Density of states near the Fermi level, formation energy and mean nearest-neighbour distance of crystals that contain selenium

The table gives calculated values of the density of states near the Fermi level, formation energy and mean nearest-neighbour distance for 8 crystals that contain selenium. The calculations were done in the unnamed plane-wave code with r2SCAN+rVV10. The mean atomic mass in the table is not a result of the calculations. It follows directly from the formula of each crystal.

```
crystal,structure,DOS within 0.2 eV of the Fermi level (states/eV per atom),formation energy (eV/atom),mean atomic mass (u),mean nearest-neighbour distance (Å)
Hf2TeSe2S,P3m1,0.18,-1.4712,112.4,2.662
Ti2TeSe2S,P3m1,0.32,-1.2596,68.9,2.540
V2TeSe2S,P3m1,0.55,-0.8052,69.9,2.486
TaPtSe2S2,C2/m,0.49,-0.6468,99.7,2.470
PtMoSeS3,Pm,0.19,-0.4981,77.7,2.388
Pt2TeSe2S,P3m1,0.24,-0.4078,118.0,2.523
CdPd5Se,P4/mmm,0.29,-0.3307,103.4,2.606
HgPbSe2,P-6m2,0.14,-0.1872,141.4,2.696
```

When the crystals are compared, those with a higher density of states near the Fermi level usually show a lower mean atomic mass, though there may be exceptions. CdPd5Se and PtMoSeS3 go against this tendency. CdPd5Se has the higher density of states near the Fermi level of the two (0.29 states/eV per atom against 0.19 states/eV per atom), but its mean atomic mass (103.4 u) is higher than that of PtMoSeS3 (77.7 u). The density of states near the Fermi level ranges from 0.14 states/eV per atom for HgPbSe2 up to 0.55 states/eV per atom for V2TeSe2S.